### Table of elastic constant C33, elastic constant C13 and elastic constant C12 for crystals that contain silicon

For 10 crystals that contain silicon, the elastic constant C33, elastic constant C13 and elastic constant C12 were calculated with PBEsol, using VASP 6.6.1, and the results are collected in the table. Unlike the other columns, the mean atomic mass needs no calculation. It is fixed by the chemical formula.

| crystal | structure | C33 (GPa) | mean atomic mass (u) | C13 (GPa) | C12 (GPa) |
|---|---|---|---|---|---|
| Si5SnN8 | I-4 | 308.67 | 26.51 | 188.06 | 191.1 |
| Pd6SiGe2 | P-6 | 180.00 | 90.21 | 166.41 | 153.9 |
| NbPdSi | P-62m | 295.17 | 75.80 | 162.30 | 141.2 |
| Ti2PtSi2 | P4/mbm | 226.40 | 69.40 | 125.40 | 132.3 |
| HfTiSi | P6_3/mmc | 246.38 | 84.81 | 83.96 | 108.6 |
| TaSi2C3 | I-4m2 | 319.41 | 45.53 | 159.52 | 77.0 |
| Be2SiSnAs4 | I-4 | 120.27 | 58.06 | 49.49 | 51.3 |
| Si3Sn | R-3m | 142.72 | 50.74 | 37.88 | 48.8 |
| Si4GeSn | I-4m2 | 128.22 | 50.61 | 52.20 | 27.5 |
| Si2GeC3 | I-4m2 | 361.39 | 27.47 | 130.49 | 24.5 |

The elastic constant C12 and the elastic constant C13 move mostly in the same direction: a higher elastic constant C12 usually goes with a higher elastic constant C13. Be2SiSnAs4 and Si2GeC3 go against this tendency: Be2SiSnAs4 has the higher elastic constant C12 (51.3 GPa against 24.5 GPa), yet its elastic constant C13 is lower, 49.49 GPa against 130.49 GPa. Another case of this kind involves Ti2PtSi2 and TaSi2C3. Although Ti2PtSi2 has the higher elastic constant C12 of the two, 132.3 GPa compared with 77.0 GPa, its elastic constant C13 of 125.40 GPa is lower than the value of 159.52 GPa found for TaSi2C3. No crystal here exceeds Si5SnN8 in elastic constant C12, which reaches 191.1 GPa, and none falls below Si2GeC3, which comes to 24.5 GPa.